### Crystals of space group F-43m: band gaps

So far, 9 crystals of space group F-43m have been calculated with revPBE in GPAW, and their band gaps are listed in the table. All structures come from an earlier relaxation with PBEsol. The mean atomic mass is not a calculated result but follows from the formula.

| crystal | band gap (eV) | mean atomic mass (u) |
|---|---|---|
| In2AsP | 0.21 | 83.88 |
| Cr4InAuSe8 | 0.00 | 82.25 |
| TiNbCo4 | 0.00 | 62.75 |
| YScFe4 | 0.00 | 59.54 |
| CaLiHfNbO6 | 2.62 | 41.44 |
| KCaZrNbO6 | 2.45 | 35.93 |
| CaLiNbSnO6 | 3.56 | 35.46 |
| SiGeO4 | 4.33 | 27.45 |
| ZnSO4 | 4.64 | 26.91 |

In general, the band gap is smaller where the mean atomic mass is higher, with some exceptions. The trend does not hold for In2AsP and TiNbCo4. Although In2AsP has the higher mean atomic mass (83.88 u against 62.75 u), its band gap is larger: 0.21 eV against 0.00 eV.